Computed longitudinal speed of sound and transverse speed of sound of some crystals of space group R3 that contain oxygen

Calculations with PBE in VASP give the longitudinal speed of sound and transverse speed of sound of the 8 crystals of space group R3 that contain oxygen collected in the table. These calculations cannot tell us whether every crystal listed can be made in practice, and several exist only on paper.

```
crystal    longitudinal speed of sound (km/s)  transverse speed of sound (km/s)
Ag6MoSiO8                                 3.2                             1.363
Na2BiSbO6                                 4.4                             2.338
Lu2AlGaO6                                 5.5                             3.076
Cd2GeSnO6                                 5.9                             3.226
Mg2HfGeO6                                 6.5                             3.616
Mg2ZrGeO6                                 7.3                             3.982
Mg2TiGeO6                                 8.1                             4.463
Mg2SiGeO6                                 8.6                             4.959
```

Ranking the crystals by transverse speed of sound or by longitudinal speed of sound gives precisely the same sequence. Averaged over the 5 crystals that contain germanium, the longitudinal speed of sound is 7.3 km/s. Over the remaining crystals it is 4.4 km/s. In the series Mg2TiGeO6 8.1 km/s, Mg2ZrGeO6 7.3 km/s, Mg2HfGeO6 6.5 km/s, only one element changes, moving down its group, and the longitudinal speed of sound falls at each step.